Computed shear modulus, transverse speed of sound, band gap and Poisson's ratio across crystals with the cubic perovskite structure

The table below lists the shear modulus, transverse speed of sound, band gap and Poisson's ratio of 8 crystals with the cubic perovskite structure, all calculated with RPBE in SIESTA.

| crystal | shear modulus (GPa) | transverse speed of sound (km/s) | band gap (eV) | Poisson's ratio |
|---|---|---|---|---|
| RbNiF3 | 39.35 | 2.94 | 1.47 | 0.26 |
| CsCdCl3 | 13.20 | 1.89 | 1.77 | 0.30 |
| ZrSnO3 | 71.77 | 3.52 | 1.82 | 0.29 |
| SrTiO3 | 103.07 | 4.61 | 1.77 | 0.22 |
| SrZrO3 | 87.69 | 4.17 | 3.21 | 0.24 |
| ZrGeO3 | 70.44 | 3.79 | 1.33 | 0.30 |
| RbHgF3 | 16.66 | 1.72 | 1.16 | 0.36 |
| RbCdF3 | 18.36 | 2.02 | 3.36 | 0.33 |

The transverse speed of sound and the Poisson's ratio pull in opposite directions. A higher transverse speed of sound usually means a lower Poisson's ratio. An exception to this trend shows up with ZrGeO3 and RbNiF3. Although ZrGeO3 has the higher transverse speed of sound of the two (3.79 km/s against 2.94 km/s), its Poisson's ratio is higher, at 0.30 against 0.26.